Crystals that contain yttrium and their band gap and formation energy

We consider 8 crystals that contain yttrium. Their band gap and formation energy were calculated with VASP at the PBEsol level and are listed below.

```
crystal	band gap (eV)	formation energy (eV/atom)
Th3YP8 (Pm)	0.0	-1.0892
Y2GaAs3 (P-6m2)	0.0	-0.8430
YScAg6 (R-3m)	0.0	-0.2114
YScGa2SbN5 (Imm2)	0.0	-0.6258
YSc4InN6 (P2/m)	0.4	-1.6461
Y6ScInN8 (C2/m)	0.4	-1.6363
YAl2InN4 (Pmm2)	1.2	-0.9455
Li4YSbO6 (C2)	3.6	-2.3184
```

On the whole, the crystals with the higher formation energy are those with the smaller band gap. An exception is YAl2InN4. Its formation energy of -0.9455 eV/atom exceeds the -1.6461 eV/atom of YSc4InN6, but its band gap, 1.2 eV, is larger than that of YSc4InN6, 0.4 eV. The formation energy is highest for YScAg6, at -0.2114 eV/atom, and lowest for Li4YSbO6, at -2.3184 eV/atom.